# Computed volume per atom and lattice parameter c of crystals of space group P4/mmm that contain nitrogen

For 9 crystals of space group P4/mmm that contain nitrogen we calculated the volume per atom and lattice parameter c with PET-MAD-S 1.6+D3(BJ) in UPET, and the table collects the results. The mean atomic mass is not a calculated result. It follows directly from the formula.

| crystal | volume per atom (Å³) | c (Å) | mean atomic mass (u) |
|---|---|---|---|
| InAlN2 | 10.519 | 4.373 | 42 |
| SrCa2PN | 21.970 | 4.990 | 43 |
| YAlN2 | 11.918 | 4.560 | 36 |
| GaAlN2 | 8.720 | 4.114 | 31 |
| SrCa2SbN | 24.091 | 5.115 | 61 |
| RbN3 | 19.131 | 5.608 | 32 |
| SrCa2AsN | 22.591 | 5.031 | 51 |
| ScGaN2 | 10.384 | 4.386 | 36 |
| ScAlN2 | 9.833 | 4.300 | 25 |

Roughly speaking, the crystals that have the larger lattice parameter c are also the ones with the larger volume per atom, though there are exceptions. RbN3 and SrCa2AsN go against the trend. RbN3 has the larger lattice parameter c of the two (5.608 Å versus 5.031 Å), but its volume per atom of 19.131 Å³ is smaller than the 22.591 Å³ we get for SrCa2AsN. A quick split helps here: the 4 crystals that contain aluminium come to 4.337 Å in mean lattice parameter c, the others to 5.026 Å.